# Computed volume per atom and formation energy for crystals of space group Cm that contain tellurium

For 10 crystals of space group Cm that contain tellurium, we calculated the volume per atom and formation energy with MACE-MPA-0, using MACE, and the results are collected in the table below. The mean atomic mass is included for reference and is obtained from the formula alone, not from the calculations.

```json
[
  {"crystal": "MgHg3Te4", "volume per atom (Å³)": 36.473, "formation energy (eV/atom)": -0.356, "mean atomic mass (u)": 142.1},
  {"crystal": "ZnCdHgTe3", "volume per atom (Å³)": 34.354, "formation energy (eV/atom)": -0.387, "mean atomic mass (u)": 126.9},
  {"crystal": "Mg2ZnCdTe4", "volume per atom (Å³)": 34.021, "formation energy (eV/atom)": -0.685, "mean atomic mass (u)": 92.1},
  {"crystal": "Ge2Sb2Te4Se", "volume per atom (Å³)": 31.557, "formation energy (eV/atom)": -0.114, "mean atomic mass (u)": 108.7},
  {"crystal": "Zn2SnTe2Se", "volume per atom (Å³)": 31.378, "formation energy (eV/atom)": -0.384, "mean atomic mass (u)": 97.3},
  {"crystal": "Ge2BiSb3Te8", "volume per atom (Å³)": 30.893, "formation energy (eV/atom)": -0.032, "mean atomic mass (u)": 124.3},
  {"crystal": "Ge2Sn2Te3Se", "volume per atom (Å³)": 29.678, "formation energy (eV/atom)": -0.233, "mean atomic mass (u)": 105.6},
  {"crystal": "Zn4Cd2Te2SeS3", "volume per atom (Å³)": 25.796, "formation energy (eV/atom)": -0.580, "mean atomic mass (u)": 76.4},
  {"crystal": "La4Te3SO4", "volume per atom (Å³)": 22.514, "formation energy (eV/atom)": -2.557, "mean atomic mass (u)": 86.2},
  {"crystal": "ZnBe3TeSe2S", "volume per atom (Å³)": 19.609, "formation energy (eV/atom)": -0.659, "mean atomic mass (u)": 51.3}
]
```

Crystals with a higher formation energy tend to have a higher mean atomic mass as well. The trend does not hold for Ge2Sn2Te3Se and ZnCdHgTe3. Although the formation energy of Ge2Sn2Te3Se, -0.233 eV/atom, is higher than that of ZnCdHgTe3, -0.387 eV/atom, its mean atomic mass is lower, at 105.6 u against 126.9 u. The 3 crystals that contain sulfur have a mean formation energy of -1.265 eV/atom, while the others average -0.313 eV/atom. Among these crystals, Ge2BiSb3Te8 has the highest formation energy at -0.032 eV/atom, while La4Te3SO4 has the lowest at -2.557 eV/atom.